### Films with (110) faces and their calculated surface energy relative to the bulk and H2, electron affinity and ionisation energy

This table gives the surface energy relative to the bulk and H2, electron affinity and ionisation energy of 6 films with (110) faces, as obtained from LDA calculations carried out in CP2K.

```
crystal	crystal structure	film	surface energy against bulk and H2 (J/m²)	electron affinity (eV)	ionisation energy (eV)
Sn(110)	diamond	11.8 Å, H-capped	0.3	3.989	4.5
GeSn(110)	zinc blende	10.8 Å, H-capped	0.3	3.587	4.2
SiGe2Sn(110)	I-42d	4.2 Å, H-capped	0.1	2.754	4.8
Ge(110)	Ia-3	9.7 Å, H-capped	0.1	3.846	3.9
SiGe(110)	zinc blende	3.9 Å, H-capped	0.0	2.622	4.8
Si(110)	diamond	13.6 Å, H-capped	0.0	3.763	4.6
```

For the 3 crystals that contain silicon, the mean ionisation energy comes to 4.7 eV. The other crystals give a mean of 4.2 eV. Looking down the table, one sees that the electron affinity mostly runs opposite to the ionisation energy: crystals with a higher ionisation energy usually have a smaller electron affinity. A comparison of Sn(110) with GeSn(110) runs against this tendency: Sn(110) has a higher ionisation energy (4.5 eV against 4.2 eV), and yet its electron affinity, 3.989 eV, is larger than the 3.587 eV of GeSn(110).